For 15 crystals of space group C2/m that contain sulfur, the density, formation energy and mean nearest-neighbour distance were obtained from PBEsol calculations in GPAW 26.7.0 and are collected in the following table.

| crystal | density (g/cm³) | formation energy (eV/atom) | mean nearest-neighbour distance (Å) |
|---|---|---|---|
| Sr2MgB2S6 | 3.0 | -1.236 | 2.0940 |
| Ti2FeSe2S2 | 5.7 | -1.116 | 2.3503 |
| Ti2MoSnS8 | 4.0 | -0.907 | 2.4181 |
| MnBiS2Cl | 5.6 | -0.617 | 2.5403 |
| Ge3SnS4 | 4.8 | -0.332 | 2.6284 |
| Ag4TeSe2S3 | 7.0 | -0.039 | 2.6377 |
| NaLi2Y3S6 | 3.4 | -1.913 | 2.7028 |
| Ge4SnSe4S | 5.7 | -0.279 | 2.7327 |
| In2BiSbS4 | 5.9 | -0.338 | 2.8346 |
| Sn2Pb3S5 | 6.8 | -0.516 | 2.8792 |
| Sn5Se3S2 | 5.9 | -0.447 | 2.8988 |
| Sn4TeSeS2 | 6.0 | -0.396 | 2.9048 |
| Sn7Se5S2 | 6.0 | -0.443 | 2.9123 |
| Sn6Te3Se2S | 6.4 | -0.355 | 2.9703 |
| Pb7Se5S2 | 8.2 | -0.535 | 2.9913 |

In most cases, the mean nearest-neighbour distance is larger where the density is higher. This tendency does not hold for Ag4TeSe2S3 and Sn5Se3S2. Although Ag4TeSe2S3 has the higher density of the two (7.0 g/cm³ against 5.9 g/cm³), its mean nearest-neighbour distance, 2.6377 Å, is smaller than that of Sn5Se3S2, 2.8988 Å. The largest mean nearest-neighbour distance in the table is found for Pb7Se5S2 (2.9913 Å), and the smallest for Sr2MgB2S6 (2.0940 Å).